Computed electron affinity and ionisation energy for a set of films with (0001) faces

Calculations with PBE in VASP give the electron affinity and ionisation energy of the 12 films with (0001) faces listed below.

<table>
<tr><th>crystal</th><th>crystal structure</th><th>film</th><th>electron affinity (eV)</th><th>ionisation energy (eV)</th></tr>
<tr><td>GeO2(0001)</td><td>P3_121</td><td>13.4 Å</td><td>5.1</td><td>8.345</td></tr>
<tr><td>Ge(0001)</td><td>P6_3/mmc</td><td>10.1 Å, H-capped</td><td>4.3</td><td>4.385</td></tr>
<tr><td>Si5S2O8(0001)</td><td>–</td><td>9 Å, S at the surface</td><td>4.3</td><td>7.128</td></tr>
<tr><td>SrCd2As2(0001)</td><td>P-3m1</td><td>14.7 Å</td><td>4.1</td><td>4.175</td></tr>
<tr><td>Ga3InO6(0001)</td><td>–</td><td>9 Å, In at the surface</td><td>3.7</td><td>5.354</td></tr>
<tr><td>AlGaO3(0001)</td><td>–</td><td>9 Å, Ga at the surface</td><td>3.1</td><td>6.536</td></tr>
<tr><td>Gd2O3(0001)</td><td>P-3m1</td><td>11.9 Å</td><td>2.9</td><td>5.865</td></tr>
<tr><td>SrMgCdP2(0001)</td><td>–</td><td>15 Å, Mg at the surface</td><td>2.7</td><td>3.832</td></tr>
<tr><td>Na3Sb(0001)</td><td>P6_3/mmc</td><td>9.5 Å</td><td>2.3</td><td>2.866</td></tr>
<tr><td>GdH3O3(0001)</td><td>P6_3/m</td><td>9.1 Å</td><td>1.9</td><td>5.282</td></tr>
<tr><td>K3P(0001)</td><td>P6_3/mmc</td><td>15.2 Å</td><td>1.9</td><td>2.104</td></tr>
<tr><td>YAl2GaO6(0001)</td><td>–</td><td>9 Å, Y at the surface</td><td>1.1</td><td>2.243</td></tr>
</table>

- As a rule, though not without exceptions, a higher ionisation energy goes with a larger electron affinity in this table.
- The tendency does not hold for AlGaO3(0001) and Ge(0001). The ionisation energy of AlGaO3(0001) is higher (6.536 eV against 4.385 eV), but its electron affinity is smaller (3.1 eV against 4.3 eV).
- The ionisation energy ranges from 2.104 eV for K3P(0001) to 8.345 eV for GeO2(0001).
- A mean ionisation energy of 5.822 eV holds for the 7 crystals that contain oxygen, against 3.472 eV for the rest.